Crystals of space group P4/mmm: maximum atomic spin moments

Listed here are maximum atomic spin moments for 11 crystals of space group P4/mmm. They were obtained from calculations with the unnamed plane-wave code at the r2SCAN level. Structures were taken from a prior relaxation with PBEsol. Mean atomic masses follow from the formula of each crystal and are not results of the calculations.

| crystal | max. spin moment of an atom (μB) | mean atomic mass (u) |
|---|---|---|
| RbFeF4 | 3.94 | 36 |
| FeNi2Pt | 3.33 | 92 |
| LiMg6MnO8 | 3.31 | 21 |
| Fe7Co4Ni3 | 3.05 | 57 |
| FeNi | 2.90 | 57 |
| Mn4Co4CN | 2.67 | 48 |
| Fe2Ni2N | 2.54 | 49 |
| CoRu2Sn | 2.40 | 95 |
| RbFeH4 | 1.64 | 24 |
| Ba2CrNiO6 | 1.21 | 48 |
| Al2Ni9Ge | 0.37 | 55 |

No clear dependence of the mean atomic mass on the maximum atomic spin moment can be read from the table. The 6 crystals that contain iron have a mean maximum atomic spin moment of 2.90 μB. For the others the mean is 1.99 μB. Of the crystals listed, RbFeF4 has the largest maximum atomic spin moment, at 3.94 μB, and Al2Ni9Ge the smallest, at 0.37 μB. FeNi2Pt (maximum atomic spin moment 3.33 μB) and LiMg6MnO8 (maximum atomic spin moment 3.31 μB) are nearly matched in maximum atomic spin moment. Their mean atomic masses, 92 u and 21 u, are not.

Calculations of this type do not show that all of these crystals can be made. Some have not been made and exist only on paper.